Crystals that contain fluorine: degree of spin polarisation near the Fermi level, maximum zone-centre phonon frequency without LO shift and maximum atomic spin moment

Listed below are 6 crystals that contain fluorine with their degree of spin polarisation near the Fermi level, maximum zone-centre phonon frequency without LO shift and maximum atomic spin moment, as calculated with PBEsol in the unnamed plane-wave code.

```
crystal,degree of spin polarisation (%),"max. phonon at Γ, no LO shift (cm⁻¹)",max. spin moment of an atom (μB)
K2IrF6 (P-3m1),97.8,599,0.475
K2RhF6 (P-3m1),97.7,577,0.527
K3CeF6 (Fm-3m),90.6,459,0.852
CaNiF3 (cubic perovskite),80.1,452,1.112
TiCoF6 (Fm-3m),100.0,626,2.580
MnFeF6 (R-3),34.9,525,3.630
```

Of the crystals listed, TiCoF6 had the highest maximum zone-centre phonon frequency without LO shift, 626 cm⁻¹, and CaNiF3 had the lowest maximum zone-centre phonon frequency without LO shift, 452 cm⁻¹. Crystals with a higher degree of spin polarisation near the Fermi level tended to have a higher maximum zone-centre phonon frequency without LO shift as well. Not every crystal followed this tendency. K3CeF6, with a degree of spin polarisation near the Fermi level of 90.6 %, had a higher degree of spin polarisation near the Fermi level than MnFeF6 (34.9 %), yet its maximum zone-centre phonon frequency without LO shift of 459 cm⁻¹ was lower than the 525 cm⁻¹ of MnFeF6.